**Crystals of space group Amm2 compared by density of states near the Fermi level, mean nearest-neighbour distance and density**

We calculate the density of states near the Fermi level, mean nearest-neighbour distance and density of 9 crystals of space group Amm2 with PBE in GPAW and collect the values in the table below. The mean atomic mass is not a result of the calculations but follows from the formula.

```
crystal	mean atomic mass (u)	DOS within 0.2 eV of the Fermi level (states/eV per atom)	mean nearest-neighbour distance (Å)	density (g/cm³)
LuNiC2	64.42	0.269	1.815	9.20
LuCoC2	64.48	0.397	1.816	9.31
FeCoB2	34.10	0.632	1.969	7.15
Ni3Ru7	88.36	1.177	2.580	11.31
Zr3Ru2WSi3	82.66	0.394	2.589	8.44
La2Ga4FeNi	83.91	0.721	2.660	6.82
Cu5AgSn2	82.88	0.269	2.686	8.87
Cu2AuSn	110.69	0.289	2.720	11.06
Ba2AlAs	94.14	0.553	3.082	4.56
```

- The table shows a tendency for the mean nearest-neighbour distance to increase with the mean atomic mass.
- Ni3Ru7 and Cu5AgSn2 go against this tendency: Ni3Ru7 has the higher mean atomic mass (88.36 u against 82.88 u), yet its mean nearest-neighbour distance is smaller (2.580 Å against 2.686 Å).
- Ba2AlAs has the largest mean nearest-neighbour distance in the table, 3.082 Å, and LuNiC2 the smallest, 1.815 Å.